# Crystals that contain copper: minimum optical phonon frequency, maximum zone-centre phonon frequency without LO shift and density

Below are the minimum optical phonon frequency, maximum zone-centre phonon frequency without LO shift and density of 16 crystals that contain copper. All values come from vdW-DF-cx calculations run in SIESTA 5.4.2.

```
crystal        structure  min. optical phonon at Γ (cm⁻¹)  max. phonon at Γ, no LO shift (cm⁻¹)  density (g/cm³)
MgCuO2            P4/mmm                           −198.0                                706.36            4.878
MgCuSb          P6_3/mmc                           −103.6                                255.10            5.709
V3Cu2TeS6          P-62m                            −44.5                                494.08            5.049
InCuO2          P6_3/mmc                             35.6                                694.05            6.224
TiZnCu2Se4         I-42m                             40.1                                315.89            5.160
Cu2AsF             P-4m2                             53.3                                291.24            6.127
Li2CuAs          Heusler                             54.6                                401.29            4.673
GaCuS2              R-3m                             56.3                                422.01            4.178
Cu3AgO2             R-3m                             60.7                                624.47            6.502
CuBSe2             I-42d                             61.1                                585.04            5.555
Li2CuSb          Heusler                             61.3                                378.23            5.294
Ga2Cu             P4/mmm                             67.8                                236.84            7.277
CuSn           NiAs type                            112.8                                231.43            8.028
LuInCu2          Heusler                            123.0                                177.55           10.236
LiCuBi      half-Heusler                            131.1                                290.69            7.367
Cu3Pt         Cu3Au type                            140.8                                250.65           12.857
```

On the whole, the density goes up with the minimum optical phonon frequency: where the minimum optical phonon frequency is higher, the density is mostly higher too. The trend does not hold for GaCuS2 and MgCuSb. The minimum optical phonon frequency is 56.3 cm⁻¹ for GaCuS2 and −103.6 cm⁻¹ for MgCuSb, while the density is 4.178 g/cm³ for GaCuS2, which is lower than the 5.709 g/cm³ of MgCuSb. Looking at the density, Cu3Pt comes out on top with 12.857 g/cm³, and GaCuS2 comes last with 4.178 g/cm³. A negative entry in the phonon frequencies above marks an imaginary frequency. Where one appears, the structure is not stable as given.